### Density of states near the Fermi level and work function of films with (100) faces

Each row holds one of 7 films with (100) faces, together with its density of states near the Fermi level and work function. The values come from PBE calculations run in GPAW 26.7.0. All structures were first relaxed with PBEsol, and these relaxed structures were used here.

```
crystal       crystal structure                    film  DOS within 0.2 eV of the Fermi level (states/eV per atom)  work function (eV)
Si3GeC2(100)               Imm2                   4.8 Å                                                      0.505                5.05
Hf2GaSi(100)             Pmn2_1                   3.7 Å                                                      1.105                4.02
NiRhAs(100)              P4/nmm                   8.9 Å                                                      0.531                4.85
Y3CuAu(100)                   –  8 Å, Cu at the surface                                                      1.277                3.33
HgTe(100)                 I-4m2                  14.7 Å                                                      0.358                4.43
Cu2AgSn(100)                  –  9 Å, Sn at the surface                                                      0.298                4.48
HfTiSiC(100)             Pmn2_1                   4.6 Å                                                      0.602                3.44
```

- Of all entries, Si3GeC2(100) has the largest work function (5.05 eV) and Y3CuAu(100) the smallest (3.33 eV).
- Across the table, a lower density of states near the Fermi level is mostly found in crystals whose work function is larger.
- Not every pair follows this. Si3GeC2(100) has a larger work function than Cu2AgSn(100), 5.05 eV against 4.48 eV, yet its density of states near the Fermi level is higher: 0.505 states/eV per atom against 0.298 states/eV per atom.